Calculated volume per atom, elastic constant C33 and shear modulus of crystals of space group R3

Each row of the table corresponds to one of 12 crystals of space group R3 and gives its volume per atom, elastic constant C33 and shear modulus. The values were calculated with GFN1-xTB using tblite.

| crystal | volume per atom (Å³) | C33 (GPa) | shear modulus (GPa) |
|---|---|---|---|
| Ag5AuCl6 | 27.7 | 57.1 | 5.42 |
| AlGa7As6P2 | 21.4 | 99.4 | 35.16 |
| In8AsP7 | 23.8 | 119.3 | 26.53 |
| In6AsP5 | 26.9 | 120.0 | 23.78 |
| Ga5InAs6 | 24.2 | 120.3 | 27.31 |
| Al7As6P | 21.6 | 121.5 | 29.27 |
| Al6AsP5 | 21.4 | 140.1 | 36.14 |
| ScGa3O6 | 10.1 | 209.8 | 44.23 |
| Co3PdSi4 | 12.3 | 210.4 | 54.81 |
| Co3RhSi4 | 12.2 | 245.2 | 65.33 |
| Ge7C5 | 14.5 | 288.9 | 73.20 |
| B6PN5 | 6.9 | 796.6 | 273.34 |

Looking at the shear modulus and the elastic constant C33 side by side, the two tend to increase together: a higher shear modulus mostly comes with a higher elastic constant C33. Set against In6AsP5, AlGa7As6P2 breaks the pattern: with 35.16 GPa its shear modulus is higher than the 23.78 GPa of In6AsP5, but with 99.4 GPa its elastic constant C33 is lower than the 120.0 GPa of In6AsP5.

Splitting the table into the 6 crystals that contain arsenic and all others gives mean elastic constants C33 of 120.1 GPa and 301.3 GPa, respectively. The elastic constant C33 is highest for B6PN5, with 796.6 GPa, and lowest for Ag5AuCl6, with 57.1 GPa.